The table below collects the mean nearest-neighbour distance, density of states near the Fermi level and Debye temperature for 15 crystals that contain hafnium. Every value comes from an r2SCAN calculation carried out in VASP.

```
crystal,structure,mean nearest-neighbour distance (Å),DOS within 0.2 eV of the Fermi level (states/eV per atom),elastic Debye temperature (K)
HfV3C4,Pm-3m,2.1465,0.533,776
HfCr3N4,Pm-3m,2.1469,0.202,729
Hf3CrN4,Pm-3m,2.2323,0.257,570
ZrHf3N4,Pm-3m,2.2653,0.303,543
Hf4CN3,Pm-3m,2.2706,0.257,536
ZrHfN2,P4/mmm,2.2738,0.305,574
Zr3HfN4,Pm-3m,2.2843,0.319,621
ZrHfCN,P4/mmm,2.3050,0.218,635
HfSi2,Cmcm,2.5526,0.222,456
HfTaSi2,P4/mmm,2.6092,0.476,334
HfTaGe2,P4/mmm,2.6495,0.476,313
HfAs,rock salt,2.6958,0.441,312
HfRu2Sn,Heusler,2.7710,0.098,406
HfTaIr6,Fm-3m,2.7733,0.479,414
HfPt,CsCl type,2.8666,0.721,187
```

- Across the table, crystals with a higher Debye temperature tend to have a smaller mean nearest-neighbour distance, although the trend is not strict.
- An example that runs the other way is ZrHfCN, whose Debye temperature of 635 K is higher than the 543 K of ZrHf3N4, while its mean nearest-neighbour distance, 2.3050 Å, is larger than the 2.2653 Å found for ZrHf3N4.
- The Debye temperature ranges from 187 K for HfPt up to 776 K for HfV3C4.